# Notes on films with (110) faces: ionisation energy, minimum direct gap and surface energy

The following 18 films with (110) faces were calculated with PBEsol. The program was ABINIT 10.8.3. The table shows their ionisation energy, minimum direct gap and surface energy.

| crystal | crystal structure | film | ionisation energy (eV) | minimum direct gap (eV) | surface energy (J/m²) |
|---|---|---|---|---|---|
| ScAuSn(110) | half-Heusler | 4.5 Å | 4.149 | 0.333 | 1.3 |
| CdSe(110) | zinc blende | 12.9 Å | 5.683 | 1.103 | 0.3 |
| BaTiS4(110) | C2/c | 12.7 Å | 4.818 | 1.305 | 0.3 |
| BP(110) | zinc blende | 19.2 Å | 5.470 | 1.385 | 2.2 |
| AlP(110) | zinc blende | 15.5 Å | 5.722 | 1.579 | 1.0 |
| ZnTe(110) | zinc blende | 8.6 Å | 5.175 | 1.841 | 0.3 |
| CaS(110) | rock salt | 10.0 Å | 4.324 | 1.868 | 1.0 |
| GaP(110) | zinc blende | 3.8 Å | 5.587 | 1.998 | 0.7 |
| RbH(110) | rock salt | 6.3 Å | 3.065 | 2.146 | 0.3 |
| LuVO4(110) | I4_1/amd | 7.4 Å | 7.630 | 2.636 | 0.9 |
| NaI(110) | rock salt | 4.5 Å | 5.817 | 3.510 | 0.2 |
| CsI(110) | rock salt | 10.8 Å | 5.199 | 3.548 | 0.1 |
| ZrHfO4(110) | I4_1/a | 3.6 Å | 6.141 | 3.734 | 1.0 |
| LiSi2N3(110) | Cmc2_1 | 13.8 Å | 5.616 | 3.831 | 1.8 |
| NaBr(110) | rock salt | 4.2 Å | 6.197 | 3.950 | 0.3 |
| RbBr(110) | rock salt | 4.8 Å | 5.722 | 4.135 | 0.2 |
| CaCl2(110) | fluorite | 9.4 Å | 6.311 | 4.607 | 0.3 |
| SiO2(110) | C222_1 | 4.4 Å | 8.384 | 5.503 | 0.6 |

On the whole, the minimum direct gap is larger where the ionisation energy is higher. This is a tendency, not a law. Not every pair follows this. CdSe(110) has an ionisation energy of 5.683 eV, and RbH(110) one of 3.065 eV. The minimum direct gap of CdSe(110) is smaller, however, at 1.103 eV compared with 2.146 eV. The same holds for AlP(110) and CsI(110). The ionisation energy of AlP(110) is 5.722 eV, and that of CsI(110) is 5.199 eV. Thus AlP(110) has the higher ionisation energy. Its minimum direct gap of 1.579 eV is nevertheless smaller than the 3.548 eV of CsI(110).